Crystals of three elements compared by density of states near the Fermi level and maximum atomic spin moment

The density of states near the Fermi level and maximum atomic spin moment of 13 crystals of three elements were calculated with LDA in Quantum ESPRESSO and are gathered in the table that follows. Structural relaxation was done separately, with PBEsol, prior to the calculations reported here.

| crystal | DOS within 0.2 eV of the Fermi level (states/eV per atom) | max. spin moment of an atom (μB) |
|---|---|---|
| CoNi6Pt (P4/mmm) | 1.450 | 1.8 |
| NiCu2Ru (P4/mmm) | 1.440 | 0.7 |
| Co5Ni4Pd (P3m1) | 1.030 | 1.8 |
| Fe6CoNi (P4/mmm) | 0.883 | 2.5 |
| Mn2Zn2N (Cmmm) | 0.873 | 1.3 |
| MnFeNi6 (P4/mmm) | 0.807 | 3.0 |
| NbVSe4 (Cmmm) | 0.758 | 0.0 |
| MnAlCd2 (Heusler) | 0.676 | 3.4 |
| Mn3Zn5Ag2 (P4/mmm) | 0.547 | 2.7 |
| MnPd2Ge (Heusler) | 0.531 | 3.7 |
| TiAlAg6 (Pmm2) | 0.529 | 0.0 |
| ZnCuF4 (Cmmm) | 0.449 | 0.7 |
| TiFeO3 (R3c) | 0.433 | 3.3 |

Whatever the density of states near the Fermi level, the maximum atomic spin moment varies without any evident dependence on it in this set. Of the crystals in the table, CoNi6Pt has the highest density of states near the Fermi level, at 1.450 states/eV per atom, and TiFeO3 has the lowest, at 0.433 states/eV per atom.